Films that contain germanium: surface energy relative to the bulk and H2 and electron affinity

The table below lists surface energy relative to the bulk and H2 and electron affinity for 8 films that contain germanium, calculated with PBE in VASP.

| crystal | crystal structure | film | surface energy against bulk and H2 (J/m²) | electron affinity (eV) |
|---|---|---|---|---|
| GeSn(110) | zinc blende | 11.0 Å, H-capped | 0.42 | 4.2 |
| Ge4Sn(100) | C2/m | 6.1 Å, H-capped | 0.37 | 3.7 |
| SiGeSn2(11-20) | R3m | 8.7 Å, H-capped | 0.34 | 3.7 |
| Si2GeSn3(010) | Imm2 | 8.6 Å, H-capped | 0.33 | 4.1 |
| SiGe2Sn(11-20) | R3m | 4.2 Å, H-capped | 0.24 | 3.2 |
| SiGe(11-20) | P-3m1 | 7.9 Å, H-capped | 0.21 | 3.3 |
| Si2Ge3Sn(11-20) | P3m1 | 6.2 Å, H-capped | 0.19 | 3.4 |
| Si3Ge(11-20) | R3m | 3.9 Å, H-capped | 0.16 | 3.0 |

The largest electron affinity in the table is that of GeSn(110), at 4.2 eV, and the smallest is that of Si3Ge(11-20), at 3.0 eV. A larger electron affinity mostly goes together with a higher surface energy relative to the bulk and H2 in this table. Compared with SiGe2Sn(11-20), Si2Ge3Sn(11-20) has a larger electron affinity, 3.4 eV against 3.2 eV. Its surface energy relative to the bulk and H2, however, is lower: 0.19 J/m² against 0.24 J/m².